# Maximum atomic spin moments of crystals of space group R32 that contain oxygen

For 10 crystals of space group R32 that contain oxygen, the table reports the maximum atomic spin moments. These are calculated values: Quantum ESPRESSO 7.5 was used with PBE throughout. The mean atomic mass depends only on the formula and is listed for reference, not as a calculated result.

| crystal | max. spin moment of an atom (μB) | mean atomic mass (u) |
|---|---|---|
| HfFe2PbO6 | 2.91 | 59.3 |
| BaHfTi2O6 | 0.53 | 50.8 |
| Ti2NbPbO6 | 0.19 | 49.2 |
| LaFe2SbO6 | 3.07 | 46.8 |
| LuAl2FeO6 | 3.70 | 38.1 |
| LaCr2BO6 | 2.15 | 35.0 |
| GaFeO3 | 3.80 | 34.7 |
| TiFeO3 | 3.43 | 30.3 |
| TiCrO3 | 2.10 | 29.6 |
| ScCrO3 | 2.41 | 29.0 |

The largest maximum atomic spin moment in the table belongs to GaFeO3, at 3.80 μB. The smallest belongs to Ti2NbPbO6, at 0.19 μB. The mean atomic mass does not follow the maximum atomic spin moment in any clear way here. If the table is split into the 5 crystals that contain iron and the rest, the mean maximum atomic spin moment is 3.38 μB for the first group and 1.48 μB for the second.